### Calculated work function and density of states near the Fermi level of films with (010) faces

This memo covers 15 films with (010) faces. Their work function and density of states near the Fermi level were calculated with GPAW using PBE, and the results are tabulated below. Before these calculations, all structures had been relaxed using LDA.

| crystal | crystal structure | film | work function (eV) | DOS within 0.2 eV of the Fermi level (states/eV per atom) |
|---|---|---|---|---|
| Zr2Ti3Si5(010) | – | 10 Å, Zr at the surface | 3.23 | 0.66 |
| Hf2Ti3Si5(010) | – | 10 Å, Hf at the surface | 3.43 | 0.57 |
| W2MoSi5Ge(010) | Fmm2 | 6.8 Å | 4.31 | 0.72 |
| TiSi(010) | Cmmm | 10.2 Å | 3.66 | 0.71 |
| Ti2AlSi3(010) | – | 8 Å, Al at the surface | 4.35 | 0.67 |
| TiSi2(010) | – | 8 Å, Si at the surface | 4.50 | 0.52 |
| WP2(010) | Cmc2_1 | 22.2 Å | 4.89 | 0.28 |
| KYAl8(010) | C2/m | 8.6 Å | 3.81 | 0.41 |
| Al5Cu2(010) | P-1 | 17.0 Å | 4.17 | 0.41 |
| TiTaW2(010) | Cmm2 | 9.0 Å | 4.73 | 1.20 |
| Si4Ge3C(010) | Cm | 9.2 Å | 4.68 | 0.26 |
| PtIrGe2(010) | Pmn2_1 | 11.0 Å | 4.80 | 0.49 |
| Ti2Si3Ge(010) | – | 8 Å, Ge at the surface | 4.49 | 0.55 |
| TiTaAl4(010) | Amm2 | 3.9 Å | 4.19 | 0.68 |
| Ti3Mo2Si5(010) | – | 10 Å, Mo at the surface | 4.24 | 0.89 |

TiTaW2(010) shows the highest density of states near the Fermi level in the table, at 1.20 states/eV per atom, whilst Si4Ge3C(010) shows the lowest, at 0.26 states/eV per atom. In this table there is no clear relationship between density of states near the Fermi level and work function.